Crystals that contain cadmium: band gap and effective electron mass

The following table covers 9 crystals that contain cadmium. Their band gap and effective electron mass are not measured values but results of LDA calculations that I carried out with FLEUR. The structures used here had previously been relaxed with rev-vdW-DF2. The column of mean atomic masses is derived from the formulas alone.

| crystal | structure | band gap (eV) | electron mass (mₑ) | mean atomic mass (u) |
|---|---|---|---|---|
| CdSn3O4 | P4mm | 0.46 | 0.95 | 66.6 |
| CdSn3O4 | Cm | 0.83 | 0.38 | 66.6 |
| CdPbO2 | P4mm | 1.38 | 0.68 | 87.9 |
| CdPb2I6 | P3m1 | 1.80 | 0.60 | 143.1 |
| CdGe2Br6 | P-3m1 | 2.01 | 0.32 | 81.9 |
| CdPb2Br6 | P3m1 | 2.07 | 0.39 | 111.8 |
| CdGe2Cl6 | P-3m1 | 2.37 | 0.46 | 52.3 |
| CdPbBr4 | P2/m | 2.46 | 0.64 | 106.5 |
| CdPbCl4 | P2/m | 3.09 | 0.67 | 76.9 |

Among these crystals, the band gap reaches its maximum of 3.09 eV for CdPbCl4 and its minimum of 0.46 eV for CdSn3O4 (P4mm). The mean atomic mass does not follow the band gap in any evident way here. Averaged over the 3 crystals that contain oxygen, the band gap is 0.89 eV. For the rest of the table, the mean is 2.30 eV.

With LDA, calculated band gaps tend to be smaller than the measured values.